**Computed elastic constant C44, volume per atom and elastic constant C33 of crystals of three elements**

We report the elastic constant C44, volume per atom and elastic constant C33 of 14 crystals of three elements. Each value was calculated with PET-OMat-S+D3(BJ), as implemented in UPET.

```json
[
  {"crystal": "Cd2AsI (R3m)", "C44 (GPa)": 1.5, "volume per atom (Å³)": 33.04, "C33 (GPa)": 29.97},
  {"crystal": "Rb2ICl (P4/mmm)", "C44 (GPa)": 4.0, "volume per atom (Å³)": 36.15, "C33 (GPa)": 35.36},
  {"crystal": "HfSnS4 (P3m1)", "C44 (GPa)": 6.2, "volume per atom (Å³)": 22.24, "C33 (GPa)": 34.12},
  {"crystal": "Ga2TeS (R3m)", "C44 (GPa)": 7.3, "volume per atom (Å³)": 25.72, "C33 (GPa)": 36.10},
  {"crystal": "HfTiS4 (P3m1)", "C44 (GPa)": 8.9, "volume per atom (Å³)": 20.23, "C33 (GPa)": 47.42},
  {"crystal": "Ga8Se5S3 (P3m1)", "C44 (GPa)": 10.2, "volume per atom (Å³)": 23.30, "C33 (GPa)": 38.00},
  {"crystal": "AlInTe2 (P-6m2)", "C44 (GPa)": 10.5, "volume per atom (Å³)": 32.59, "C33 (GPa)": 36.57},
  {"crystal": "ScInSe3 (P3m1)", "C44 (GPa)": 12.0, "volume per atom (Å³)": 26.14, "C33 (GPa)": 55.25},
  {"crystal": "HfSeS (P3m1)", "C44 (GPa)": 15.1, "volume per atom (Å³)": 22.95, "C33 (GPa)": 50.27},
  {"crystal": "MgZnSe2 (R3m)", "C44 (GPa)": 16.0, "volume per atom (Å³)": 24.26, "C33 (GPa)": 95.40},
  {"crystal": "Mg3TeSe2 (I-4m2)", "C44 (GPa)": 17.9, "volume per atom (Å³)": 28.10, "C33 (GPa)": 52.11},
  {"crystal": "LaClO (P4/nmm)", "C44 (GPa)": 30.3, "volume per atom (Å³)": 19.23, "C33 (GPa)": 102.86},
  {"crystal": "ZnGeN2 (R3m)", "C44 (GPa)": 69.2, "volume per atom (Å³)": 11.65, "C33 (GPa)": 302.08},
  {"crystal": "Si3GeC4 (P3m1)", "C44 (GPa)": 149.2, "volume per atom (Å³)": 10.67, "C33 (GPa)": 518.38}
]
```

A higher elastic constant C33 is, in most cases, accompanied by a higher elastic constant C44. The trend does not hold for HfTiS4 and AlInTe2. Although the elastic constant C33 of HfTiS4 is higher (47.42 GPa compared with 36.57 GPa), its elastic constant C44 is lower, at 8.9 GPa against 10.5 GPa. The elastic constant C33 spans from 29.97 GPa for Cd2AsI to 518.38 GPa for Si3GeC4.